Here I report calculated surface energy, minimum direct gap and ionisation energy for 8 films with (010) faces. All values come from LDA calculations carried out in the unnamed code.

| crystal | crystal structure | film | surface energy (J/m²) | minimum direct gap (eV) | ionisation energy (eV) |
|---|---|---|---|---|---|
| SnSiO4(010) | Cmmm | 6.4 Å | 1.28 | 1.8 | 7.82 |
| ZrSi3O8(010) | Cmmm | 9.4 Å | 1.36 | 2.2 | 6.89 |
| Cd2HgSeS2(010) | Cm | 8.3 Å | 0.42 | 1.1 | 5.89 |
| Mg2CdHg2Te3S2(010) | Cm | 4.4 Å | 0.33 | 2.0 | 5.87 |
| Zn2CdHg2Te5(010) | Cm | 6.6 Å | 0.34 | 1.2 | 5.21 |
| La2YScO6(010) | Cm | 3.7 Å | 0.98 | 3.3 | 4.83 |
| La3LuO6(010) | Cm | 3.8 Å | 1.01 | 2.9 | 4.42 |
| YSc2In2N5(010) | Imm2 | 6.9 Å | 1.15 | 0.8 | 4.22 |

Sorting the crystals by ionisation energy reveals no clear pattern in the surface energy. In terms of surface energy, ZrSi3O8(010) (1.36 J/m²) and Mg2CdHg2Te3S2(010) (0.33 J/m²) mark the two ends of the set. The 3 crystals that contain cadmium have a mean surface energy of 0.36 J/m², against 1.16 J/m² for the rest.